Listed below are 15 crystals of space group C2 with their band gap, maximum zone-centre phonon frequency without LO shift, minimum optical phonon frequency and mean nearest-neighbour distance, as obtained from r2SCAN calculations in the unnamed plane-wave code.

| crystal | band gap (eV) | max. phonon at Γ, no LO shift (cm⁻¹) | min. optical phonon at Γ (cm⁻¹) | mean nearest-neighbour distance (Å) |
|---|---|---|---|---|
| ZnAu2SiSe2S2 | 1.02 | 455.80 | 41 | 2.289 |
| Si5Ge7 | 0.75 | 467.49 | 92 | 2.389 |
| Na2Al2SeS3 | 4.02 | 448.48 | 84 | 2.401 |
| LuYTa2O8 | 4.65 | 822.19 | 107 | 1.956 |
| TiSi2O6 | 4.80 | 1108.91 | 89 | 1.639 |
| Sn3CO8 | 1.80 | 1200.33 | 67 | 1.761 |
| In2Cu2Te3S | 0.40 | 275.70 | 56 | 2.469 |
| AlGaCu2Se2S2 | 1.34 | 417.51 | 67 | 2.316 |
| Al2Cu2TeS3 | 1.62 | 425.60 | 73 | 2.323 |
| HfSi5Ge6 | 0.63 | 394.64 | 62 | 2.422 |
| Cd2Sn2AsP3 | 0.56 | 336.53 | 55 | 2.548 |
| Zn2Cd2Te3Se | 1.30 | 195.51 | 45 | 2.594 |
| Be2Cd2Te3Se | 2.02 | 462.69 | 52 | 2.446 |
| TaSi5Ge6 | 0.00 | 390.01 | 66 | 2.418 |
| Si5Ge6Pb | 0.58 | 408.05 | 65 | 2.420 |

Among the listed crystals, the band gap of TiSi2O6 is largest and that of TaSi5Ge6 is smallest, with 4.80 eV and 0.00 eV respectively. For most crystals in the table, a larger band gap is accompanied by a higher maximum zone-centre phonon frequency without LO shift. An exception to this tendency is Al2Cu2TeS3: its band gap is larger than that of Si5Ge7 (1.62 eV against 0.75 eV), yet its maximum zone-centre phonon frequency without LO shift is lower (425.60 cm⁻¹ against 467.49 cm⁻¹). The 3 crystals that contain oxygen have a mean band gap of 3.75 eV, the remaining ones a mean of 1.19 eV.